The table covers 12 crystals of four elements. Its columns give the minimum direct gap and effective electron mass, as calculated with TASK in GPAW. The geometries come from an earlier relaxation with PBEsol.

```
crystal       structure  minimum direct gap (eV)  electron mass (mₑ)
Cd2Hg2SeS3         P3m1                      0.9                 0.1
SiGePbN4     I2_12_12_1                      1.3                 0.2
Zn2HgTe2Se        I-4m2                      1.3                 0.1
Cd4TeSe2S          P3m1                      1.4                 0.2
Zn2Cd2TeSe3        P3m1                      1.9                 0.2
Cd6TeSe3S2         P31m                      2.3                 0.2
AlGaCu2O4          Pnnm                      2.3                 0.6
ZnBeCdTe3          P3m1                      2.5                 0.2
ZnCdSn2O6            R3                      2.9                 0.3
BeCd2SeS2          Imm2                      3.1                 0.2
Zr2HfTiO8         I-42m                      4.5                 3.3
Zr2HfSnO8         I-42m                      5.3                 0.9
```

The minimum direct gap of Zr2HfSnO8 is 5.3 eV. This is the largest value in the table. The minimum direct gap of Cd2Hg2SeS3 is the smallest, at 0.9 eV. The table shows a tendency. The larger the effective electron mass, the larger the minimum direct gap, in most cases. AlGaCu2O4 and BeCd2SeS2 are an exception. AlGaCu2O4 has the larger effective electron mass (0.6 mₑ against 0.2 mₑ). Yet its minimum direct gap is smaller, at 2.3 eV against 3.1 eV. The 4 crystals that contain oxygen have a mean minimum direct gap of 3.8 eV. The others have a mean of 1.8 eV.